The table lists 14 point defects in crystals that contain aluminium. For each one it gives the density of states near the Fermi level and defect formation energy. All values were calculated with r2SCAN in VASP.

```
crystal    crystal structure                                              defect  DOS within 0.4 eV of the Fermi level (states/eV per atom)  defect formation energy (eV)
Nb6AlIn                 Pm-3                        Al vacancy, cell of 31 atoms                                                       1.16                           4.3
TiAl                  P4/mmm                 Ti-on-Al antisite, cell of 32 atoms                                                       0.88                           2.1
AlIr3             Cu3Au type                 Al-on-Ir antisite, cell of 32 atoms                                                       0.88                           0.4
V2AlC               P6_3/mmc                  V-on-Al antisite, cell of 32 atoms                                                       0.55                           0.9
Al4CoIr2                R-3m  Ir-on-Al antisite (13-fold site), cell of 28 atoms                                                       0.55                           2.5
Ti3Al8Mo                Imm2                    C interstitial, cell of 25 atoms                                                       0.48                           0.1
NbAlCo2              Heusler                        Al vacancy, cell of 31 atoms                                                       0.38                           4.4
Al4Ni3Pt              P4/mmm                 Al-on-Pt antisite, cell of 32 atoms                                                       0.37                           1.7
TaAl4Ir5              P4/mmm   Al-on-Ir antisite (8-fold site), cell of 40 atoms                                                       0.22                           2.5
AlIn2As2N               Imm2                    H interstitial, cell of 31 atoms                                                       0.13                           0.1
SrAl2Si2               P-3m1                 Si-on-Al antisite, cell of 30 atoms                                                       0.13                           0.9
Al2PN                   R-3m                  Al-on-P antisite, cell of 28 atoms                                                       0.13                           1.0
Al3PN2                  P3m1           N vacancy (site 1 of 4), cell of 35 atoms                                                       0.12                           6.1
AlBSb2                   R3m                  B-on-Al antisite, cell of 28 atoms                                                       0.03                           1.0
```

The defect formation energy does not tell you much about the density of states near the Fermi level here. We see no clear trend. The density of states near the Fermi level is highest for the Al vacancy in Nb6AlIn (1.16 states/eV per atom) and lowest for the B-on-Al antisite in AlBSb2 (0.03 states/eV per atom). Defect energies here refer to the pure elements as the source and sink of atoms. The defects are neutral.